## Results for crystals of space group R-3: minimum optical phonon frequency and volume per atom

The following table holds the minimum optical phonon frequency and volume per atom of 12 crystals of space group R-3. All values come from calculations with HSE06 in the unnamed plane-wave code.

```
crystal,min. optical phonon at Γ (cm⁻¹),volume per atom (Å³)
MgSnO3,160.11,11.2
CoSnO3,137.17,11.4
MnSnO3,137.11,12.0
ZnSnO3,115.43,11.4
In2CdSiO6,99.38,11.3
La2AlInO6,46.07,12.4
InPF6,20.78,16.0
InAsF6,18.86,16.9
La2InFeO6,16.27,13.1
Sr2ScBiO6,-31.13,13.7
La2ScInO6,-76.46,13.6
PdSnCl6,-711.05,25.0
```

In most cases a larger volume per atom comes with a lower minimum optical phonon frequency. A case that does not fit is the comparison of InAsF6 (volume per atom 16.9 Å³, minimum optical phonon frequency 18.86 cm⁻¹) with La2ScInO6 (volume per atom 13.6 Å³, minimum optical phonon frequency -76.46 cm⁻¹), where the larger volume per atom is accompanied by a higher minimum optical phonon frequency.

Among the crystals, MgSnO3 reaches the highest minimum optical phonon frequency with 160.11 cm⁻¹, while PdSnCl6 shows the lowest minimum optical phonon frequency with -711.05 cm⁻¹. The mean minimum optical phonon frequency is 67.11 cm⁻¹ among the 9 crystals that contain oxygen and -223.80 cm⁻¹ among the others.

Each negative frequency in the table represents an imaginary phonon frequency. Its presence tells us that the structure, in this form, is not stable.